Calculated minimum optical phonon frequency and volume per atom, crystals of three elements

We calculate minimum optical phonon frequency and volume per atom for 10 crystals of three elements with PBEsol, running VASP, and list the results below.

| crystal | min. optical phonon at Γ (cm⁻¹) | volume per atom (Å³) |
|---|---|---|
| AlNO4 (P3_121) | 88 | 9.820 |
| MgNi3B (Pm-3m) | 82 | 11.158 |
| NbCo6W (P-6m2) | 123 | 11.288 |
| Pd2SiGe (P4mm) | 112 | 14.665 |
| Ga2PN (Pmn2_1) | 61 | 15.273 |
| LiCdF3 (cubic perovskite) | -228 | 16.509 |
| CuSbSe2 (R-3m) | 46 | 20.561 |
| Na4I2O (I4/mmm) | 51 | 24.349 |
| In5AsP4 (R3m) | 34 | 25.955 |
| KNaTe (Pnma) | 45 | 33.223 |

We see a general tendency for a higher minimum optical phonon frequency to go with a smaller volume per atom. Compare NbCo6W with AlNO4: the minimum optical phonon frequency of NbCo6W is higher (123 cm⁻¹ against 88 cm⁻¹), and still its volume per atom is larger, at 11.288 Å³ against 9.820 Å³. Likewise, the comparison of Pd2SiGe with MgNi3B runs against the tendency. Pd2SiGe has the higher minimum optical phonon frequency, 112 cm⁻¹ compared with 82 cm⁻¹, but its volume per atom of 14.665 Å³ is larger than the 11.158 Å³ we compute for MgNi3B. The volume per atom is largest for KNaTe (33.223 Å³) and smallest for AlNO4 (9.820 Å³). Reading the table: negative frequencies are imaginary ones, and they show that this form of the structure is not stable.